### Values of minimum direct gaps for crystals that contain caesium

We calculated the minimum direct gaps of 13 crystals that contain caesium with r2SCAN, using GPAW, and collected the results in this table. The mean atomic mass isn't a calculated result. It follows directly from the formula.

| crystal | structure | minimum direct gap (eV) | mean atomic mass (u) |
|---|---|---|---|
| Cs2SiF6 | Fm-3m | 8.115 | 45.32 |
| CsNa2As | Heusler | 1.186 | 63.45 |
| CsAuC2N2 | R-3 | 3.716 | 63.65 |
| CsTlF3 | Fm-3m | 3.090 | 78.86 |
| CsGeBr2Cl | Cm | 1.566 | 80.16 |
| Cs2BaSnBr2Cl4 | I4/mmm | 3.575 | 82.35 |
| Cs2RbAsBr6 | Fm-3m | 3.174 | 90.56 |
| Cs2HgO2 | I4/mmm | 2.688 | 99.68 |
| CsPt2S3 | R-3m | 1.491 | 103.21 |
| Cs4GePb3Br12 | Im-3m | 1.637 | 109.24 |
| Cs3RbLi2In2I12 | R3m | 1.453 | 112.53 |
| Cs3I2Br | I4/mmm | 4.436 | 122.07 |
| Cs2YAgI6 | P4/mmm | 2.044 | 122.40 |

Cs2SiF6 comes out on top for minimum direct gap with 8.115 eV, while CsNa2As sits at the bottom with 1.186 eV. Knowing the minimum direct gap of a crystal here doesn't tell you much about its mean atomic mass.

These calculations don't settle whether all of the crystals can be made, and some have so far appeared only on paper.